# Table of band gap and mean nearest-neighbour distance for sheets that contain sulfur

The table below lists band gap and mean nearest-neighbour distance for 15 sheets that contain sulfur, calculated with LDA in VASP.

| crystal | form | band gap (eV) | mean nearest-neighbour distance (Å) |
|---|---|---|---|
| Bi3Sb3Te6Se2S | single layer | 0.77 | 2.91 |
| CrS2 | single layer | 0.00 | 2.26 |
| Ga8TeSe3S4 | single layer | 1.88 | 2.39 |
| ReMoS4 | single layer | 0.00 | 2.37 |
| TaReS4 | single layer | 1.41 | 2.38 |
| W3TeSe3S2 | single layer | 1.68 | 2.46 |
| TaSeS | single layer | 0.00 | 2.49 |
| VS2 | 4 layers | 0.00 | 2.31 |
| TiTeS | single layer | 0.00 | 2.51 |
| ZrSnTeSe2S | single layer | 0.00 | 2.63 |
| PtSnTe2S2 | single layer | 0.00 | 2.52 |
| Al4TeSeS2 | single layer | 1.14 | 2.40 |
| ZrSnTe3S | single layer | 0.00 | 2.70 |
| BiSbS3 | 2 layers | 0.44 | 2.72 |
| TaMoSe2S2 | single layer | 0.00 | 2.44 |

Across these crystals, mean nearest-neighbour distance and band gap vary without a clear connection. Values of mean nearest-neighbour distance range from 2.26 Å for CrS2 to 2.91 Å for Bi3Sb3Te6Se2S.